# Calculated ionisation energy, surface energy and mean nearest-neighbour distance of films with (110) faces

For 9 films with (110) faces we calculated the ionisation energy, surface energy and mean nearest-neighbour distance with PBEsol, running VASP, and the results are summarised below.

| crystal | crystal structure | film | ionisation energy (eV) | surface energy (J/m²) | mean nearest-neighbour distance (Å) |
|---|---|---|---|---|---|
| YSc2N3(110) | I4/mmm | 6.9 Å | 3.206 | 1.125 | 2.2094 |
| Sc4AlN5(110) | I4/mmm | 4.4 Å | 3.474 | 1.258 | 2.0664 |
| TiRhAs(110) | half-Heusler | 10.3 Å | 4.180 | 1.942 | 2.4581 |
| Pb2TeSe(110) | P4mm | 12.7 Å | 4.550 | 0.196 | 2.9324 |
| MgCdS2(110) | P4/mmm | 8.0 Å | 4.761 | 0.429 | 2.6002 |
| CsCl(110) | CsCl type | 14.4 Å | 5.445 | 0.168 | 3.4891 |
| Ta2O5(110) | Cmmm | 11.0 Å | 6.547 | 0.697 | 1.9054 |
| Cs2HfCl6(110) | Fm-3m | 10.9 Å | 7.127 | 0.090 | 2.6803 |
| HfTiO4(110) | I4_1md | 9.4 Å | 7.597 | 1.023 | 1.8866 |

The surface energy generally runs against the mean nearest-neighbour distance: where one is larger, the other is usually lower. Compare TiRhAs(110) and Ta2O5(110): 2.4581 Å against 1.9054 Å for the mean nearest-neighbour distance, but 1.942 J/m² against 0.697 J/m² for the surface energy, so the surface energy of TiRhAs(110) is higher despite its larger mean nearest-neighbour distance. Sc4AlN5(110) and HfTiO4(110) go against the tendency too. Although the mean nearest-neighbour distance of Sc4AlN5(110) (2.0664 Å) is larger than that of HfTiO4(110) (1.8866 Å), the surface energy of Sc4AlN5(110) (1.258 J/m²) is higher than that of HfTiO4(110) (1.023 J/m²).